Calculated effective hole mass and band gap for crystals of three elements

I calculated the effective hole mass and band gap of 9 crystals of three elements with GLLB-SC, using GPAW, and the values are collected in the table below. All structures had been relaxed with r2SCAN first, and I used them as they were. Keep in mind that the mean atomic mass is not a computed result. It is fixed by the composition.

| crystal | structure | hole mass (mₑ) | mean atomic mass (u) | band gap (eV) |
|---|---|---|---|---|
| Si4Ge5Sn | I-4 | 0.14 | 59.4 | 1.0 |
| Zn5HgTe6 | P3m1 | 0.23 | 107.8 | 0.9 |
| SrAs2C | R-3m | 0.31 | 62.4 | 1.5 |
| SrGa2Te4 | Cccm | 0.31 | 105.4 | 1.1 |
| Ga2HgS4 | Ama2 | 0.55 | 66.9 | 1.7 |
| Mg5HgS6 | P3m1 | 0.61 | 42.9 | 2.7 |
| BaSrSn | half-Heusler | 0.65 | 114.6 | 1.0 |
| PbZrO3 | P4mm | 0.73 | 69.3 | 4.2 |
| Y2Ti2O7 | C2/m | 2.08 | 35.0 | 6.4 |

The spread in band gap is set by Y2Ti2O7, at 6.4 eV, and Zn5HgTe6, at 0.9 eV. I see a general trend: a larger band gap usually comes with a larger effective hole mass. An exception I noticed is SrAs2C: its band gap of 1.5 eV is above the 1.0 eV of BaSrSn, but its effective hole mass, 0.31 mₑ, is smaller than the 0.65 mₑ I get for BaSrSn. I averaged the band gap separately: 1.2 eV for the 3 crystals that contain strontium, and 2.8 eV for the rest.